Table of formation energy and mean nearest-neighbour distance for crystals of space group Pmma

Listed here are 11 crystals of space group Pmma with their formation energy and mean nearest-neighbour distance. The values come from calculations with PET-OMat-S, run in UPET 0.3.1.

```
crystal   formation energy (eV/atom)  mean nearest-neighbour distance (Å)
FeRuSi4                      -0.3745                                2.356
NiW                           0.0420                                2.610
ZrHfCu2                      -0.1386                                2.655
TiCo4Mo                      -0.1357                                2.457
Al2CoIr                      -0.5825                                2.529
Ni3AuSn4                     -0.2203                                2.610
LaAl4Co                      -0.5206                                2.562
InPd2Sb                      -0.3954                                2.730
TiNbCo4                      -0.2334                                2.481
FeNi                         -0.0347                                2.494
CoNiP2                       -0.4599                                2.295
```

The mean nearest-neighbour distance ranges from 2.295 Å for CoNiP2 to 2.730 Å for InPd2Sb. Sorting the table by mean nearest-neighbour distance does not bring the formation energies into any clear order.